## Density, volume per atom, formation energy and density of states near the Fermi level of crystals of space group P4mm, calculated values

Calculated values of the density, volume per atom, formation energy and density of states near the Fermi level are reported here for 7 crystals of space group P4mm. All calculations used WC as implemented in SIESTA.

```
crystal     density (g/cm³)  volume per atom (Å³)  formation energy (eV/atom)  DOS within 0.2 eV of the Fermi level (states/eV per atom)
ZnAl3FeNi3             6.71                11.698                      -0.481                                                      0.646
Al3GaFeNi3             6.72                11.825                      -0.499                                                      0.585
Cu3S2                  5.76                14.695                      -0.177                                                      0.595
Cu3Se2                 7.10                16.294                      -0.036                                                      0.496
Cu3Te2                 7.82                18.930                       0.059                                                      0.397
Ca2LaPC                3.54                24.616                      -0.500                                                      0.126
Ca2LaSiP               2.94                31.424                      -0.376                                                      0.248
```

- The volume per atom ranges from 11.698 Å³ for ZnAl3FeNi3 to 31.424 Å³ for Ca2LaSiP.
- Density of states near the Fermi level and volume per atom broadly run against each other in this set, with a higher density of states near the Fermi level usually matched by a smaller volume per atom.
- The tendency does not hold for Cu3S2 and Al3GaFeNi3. Although Cu3S2 has a higher density of states near the Fermi level (0.595 states/eV per atom, against 0.585 states/eV per atom for Al3GaFeNi3), its volume per atom of 14.695 Å³ is larger than the 11.825 Å³ of Al3GaFeNi3.